Energy above the bulk and band gap of sheets that contain selenium

Table of energy above the bulk and band gap, calculated with r2SCAN+D3(BJ) in GPAW, covering 7 sheets that contain selenium.

| crystal | form | energy above the bulk (J/m²) | band gap (eV) |
|---|---|---|---|
| Ga2In4TeSe5 | 2 layers | 0.27 | 1.33 |
| WMoSeS3 | 3 layers | 0.48 | 0.61 |
| HgSnSe2 | single layer | 0.34 | 0.51 |
| VSe2 | 3 layers | 0.48 | 0.00 |
| NbRhTe2Se2 | 2 layers | 0.44 | 0.00 |
| GaSe | 4 layers | 0.26 | 1.75 |
| Ga2InTeSe2 | 2 layers | 0.26 | 1.43 |

Where the energy above the bulk is higher, the band gap tends to be smaller. Compare WMoSeS3 with NbRhTe2Se2: WMoSeS3 has the higher energy above the bulk (0.48 J/m² against 0.44 J/m²) but the larger band gap (0.61 eV against 0.00 eV). Averaged over the 3 crystals that contain gallium, the band gap is 1.50 eV. The remaining crystals average 0.28 eV.